This page collects 13 point defects in crystals that contain cadmium together with their distance to the site's neighbours, substitution energy and change in volume per atom, which we calculated with MACE-MPA-0 using MACE.

```
crystal	crystal structure	defect	mean distance to neighbours (Å)	substitution energy (eV)	change in volume (%)
In2CdO4	spinel	Al-doped, cell of 28 atoms	1.874	-2.78	-3.223
CdAs2	I4_122	Hf-doped, cell of 24 atoms	2.667	0.30	-1.917
In2CdTe4	I-4	Ga-doped, cell of 35 atoms	2.698	0.43	-1.417
Zn3CdO4	P3m1	Li-doped, cell of 32 atoms	2.035	-0.32	-1.233
MgCd3S4	R3m	Cu-doped, cell of 32 atoms	2.395	2.71	-0.952
Zn7CdS8	P3m1	Li-doped, cell of 64 atoms	2.362	-0.79	-0.523
Cd3Te2Se	P3m1	As-doped, cell of 36 atoms	2.659	1.16	-0.228
CaCdBiF	P4/nmm	Sn-doped, cell of 32 atoms	2.925	0.14	-0.157
MnCd2S3	P3m1	P-doped, cell of 24 atoms	2.471	1.64	0.069
CdS	wurtzite	Ge-doped, cell of 36 atoms	2.652	1.54	0.526
Mg3CdTe3Se	Pmm2	In-doped, cell of 32 atoms	2.877	1.75	0.613
Mg2Cd4Se3S3	P-3m1	As-doped, cell of 36 atoms	2.735	1.97	1.046
CaCdF4	R-3m	Au-doped, cell of 24 atoms	2.453	10.01	1.275
```

Au-doped CaCdF4 shows the largest change in volume per atom in this set, 1.275 %, and Al-doped In2CdO4 the smallest, -3.223 %. As a rule of thumb for this table, a higher substitution energy goes along with a larger change in volume per atom, though not in every case. One exception to this is Cu-doped MgCd3S4, which has a higher substitution energy than Ge-doped CdS (2.71 eV against 1.54 eV), yet its change in volume per atom of -0.952 % is smaller than the 0.526 % of Ge-doped CdS.

All defects here are neutral, and the energies are given for atoms exchanged with the pure elements.